### Density, formation energy and mean nearest-neighbour distance of crystals of space group Pmm2

The following table summarizes the density, formation energy and mean nearest-neighbour distance of 8 crystals of space group Pmm2, as calculated with MACE at the MACE-MPA-0+D3(BJ) level. The values of the mean atomic mass follow from the formula of each crystal and are not computed quantities.

| crystal | density (g/cm³) | mean atomic mass (u) | formation energy (eV/atom) | mean nearest-neighbour distance (Å) |
|---|---|---|---|---|
| MgCdI2Br2 | 4.29 | 92 | -1.232 | 2.646 |
| Al2In2Sb3As | 5.02 | 90 | -0.101 | 2.618 |
| Ba2ScTaO6 | 6.95 | 60 | -3.364 | 2.173 |
| Ba2ZrTiO6 | 5.96 | 51 | -3.382 | 2.152 |
| Sr2ZrTiO6 | 5.05 | 41 | -3.395 | 2.089 |
| Ca2ZrTiO6 | 3.86 | 32 | -3.333 | 2.008 |
| Mg2ZrTiO6 | 3.43 | 28 | -2.919 | 1.934 |
| NaLi3C4 | 1.48 | 11 | 0.057 | 1.774 |

Among the crystals considered, NaLi3C4 has the highest formation energy, at 0.057 eV/atom, while the lowest formation energy, -3.395 eV/atom, is obtained for Sr2ZrTiO6. In most cases, the density is lower where the formation energy is higher. This tendency does not hold for Al2In2Sb3As and Ca2ZrTiO6. Although Al2In2Sb3As has the higher formation energy of the two (-0.101 eV/atom against -3.333 eV/atom), its density, 5.02 g/cm³, is higher than that of Ca2ZrTiO6, 3.86 g/cm³. A similar formation energy does not imply a similar density, as shown by Ba2ScTaO6 (-3.364 eV/atom, 6.95 g/cm³) and Ca2ZrTiO6 (-3.333 eV/atom, 3.86 g/cm³).